For 12 crystals of space group Fm-3m that contain manganese, the net spin moment per atom, volume per atom and formation energy were obtained from PBE calculations carried out in VASP, and the results are compiled below.

```
crystal,net moment per atom (μB),volume per atom (Å³),formation energy (eV/atom)
Sc2MnNi20C6,0.162,9.90,-0.034
Ba6Mg15Mn8,1.054,26.94,0.161
Mn6Zn15Au8,0.751,16.34,-0.026
Mn6Ga16Os7,0.619,15.21,-0.019
Mn6Ni8Au8Si7,0.838,14.23,-0.117
Mg3Mn20B6,0.745,10.55,-0.122
Mn3Ir20B6,0.309,12.91,-0.085
V6Mn16Rh7,1.310,14.85,0.122
Ca6Mg17Mn6,0.777,24.12,0.104
V6Mn8Be15,0.000,9.96,-0.058
MnZn6O8,0.200,10.66,-1.389
Mn6Al16Co7,0.475,13.37,-0.332
```

In most cases, the volume per atom is larger where the net spin moment per atom is larger. An exception is provided by V6Mn16Rh7 and Ca6Mg17Mn6: V6Mn16Rh7 has the larger net spin moment per atom (1.310 μB against 0.777 μB), yet its volume per atom is smaller (14.85 Å³ against 24.12 Å³).